This entry collects the substitution energy and distance to the site's neighbours of 19 point defects in crystals that contain niobium. All values come from PBEsol calculations run in VASP.

```json
[
  {"crystal": "TiNbO4", "crystal structure": "Pmma", "defect": "Ru-doped, cell of 24 atoms", "substitution energy (eV)": 5.4, "mean distance to neighbours (Å)": 2.03},
  {"crystal": "NbWSi3C5", "crystal structure": "P3m1", "defect": "Ta-doped, cell of 40 atoms", "substitution energy (eV)": -0.1, "mean distance to neighbours (Å)": 2.07},
  {"crystal": "NbWC", "crystal structure": "P3m1", "defect": "Ta-doped, cell of 27 atoms", "substitution energy (eV)": -0.8, "mean distance to neighbours (Å)": 2.15},
  {"crystal": "TaNb2N3", "crystal structure": "P-6m2", "defect": "W-doped, cell of 24 atoms", "substitution energy (eV)": 1.5, "mean distance to neighbours (Å)": 2.19},
  {"crystal": "Ta4NbC5", "crystal structure": "C2/m", "defect": "W-doped, cell of 30 atoms", "substitution energy (eV)": 1.7, "mean distance to neighbours (Å)": 2.21},
  {"crystal": "ZrNbO4", "crystal structure": "P-4m2", "defect": "Y-doped, cell of 24 atoms", "substitution energy (eV)": -1.4, "mean distance to neighbours (Å)": 2.23},
  {"crystal": "Li7NbO6", "crystal structure": "R3", "defect": "Pb-doped, cell of 28 atoms", "substitution energy (eV)": 5.5, "mean distance to neighbours (Å)": 2.33},
  {"crystal": "NbPt4MoSi6", "crystal structure": "Pm", "defect": "Co-doped, cell of 24 atoms", "substitution energy (eV)": 1.0, "mean distance to neighbours (Å)": 2.35},
  {"crystal": "Nb3CN2", "crystal structure": "P-6m2", "defect": "P-doped, cell of 24 atoms", "substitution energy (eV)": 0.4, "mean distance to neighbours (Å)": 2.35},
  {"crystal": "HfNbCN", "crystal structure": "P3m1", "defect": "S-doped, cell of 36 atoms", "substitution energy (eV)": 2.4, "mean distance to neighbours (Å)": 2.39},
  {"crystal": "LaNbO4", "crystal structure": "C2/c", "defect": "Ca-doped, cell of 24 atoms", "substitution energy (eV)": 3.9, "mean distance to neighbours (Å)": 2.46},
  {"crystal": "Nb4Co4Sn3Pb", "crystal structure": "P-43m", "defect": "Al-doped, cell of 24 atoms", "substitution energy (eV)": 0.7, "mean distance to neighbours (Å)": 2.50},
  {"crystal": "Nb4As3P", "crystal structure": "C2", "defect": "W-doped, cell of 32 atoms", "substitution energy (eV)": 1.4, "mean distance to neighbours (Å)": 2.56},
  {"crystal": "NbAs", "crystal structure": "I4_1md", "defect": "Mo-doped, cell of 36 atoms", "substitution energy (eV)": 0.9, "mean distance to neighbours (Å)": 2.58},
  {"crystal": "SrNb3O6", "crystal structure": "R3m", "defect": "Ba-doped, cell of 70 atoms", "substitution energy (eV)": 0.1, "mean distance to neighbours (Å)": 2.67},
  {"crystal": "TaNbAl12Mo2", "crystal structure": "Pmmm", "defect": "V-doped, cell of 32 atoms", "substitution energy (eV)": -0.2, "mean distance to neighbours (Å)": 2.76},
  {"crystal": "TaNbP4", "crystal structure": "Cm", "defect": "Hf-doped, cell of 36 atoms", "substitution energy (eV)": 0.0, "mean distance to neighbours (Å)": 2.77},
  {"crystal": "TaNbCr4", "crystal structure": "F-43m", "defect": "Mn-doped, cell of 24 atoms", "substitution energy (eV)": 1.0, "mean distance to neighbours (Å)": 2.83},
  {"crystal": "TiNbAl5Cu", "crystal structure": "P4/mmm", "defect": "Hf-doped, cell of 32 atoms", "substitution energy (eV)": 0.1, "mean distance to neighbours (Å)": 2.88}
]
```

Plotted against each other, the distance to the site's neighbours and the substitution energy of these crystals scatter without a clear trend. Although W-doped Ta4NbC5 and Y-doped ZrNbO4 are almost equal in distance to the site's neighbours (2.21 Å and 2.23 Å), they differ markedly in substitution energy (1.7 eV and -1.4 eV).

These are neutral defects, and each energy refers to exchanging atoms with the pure elements.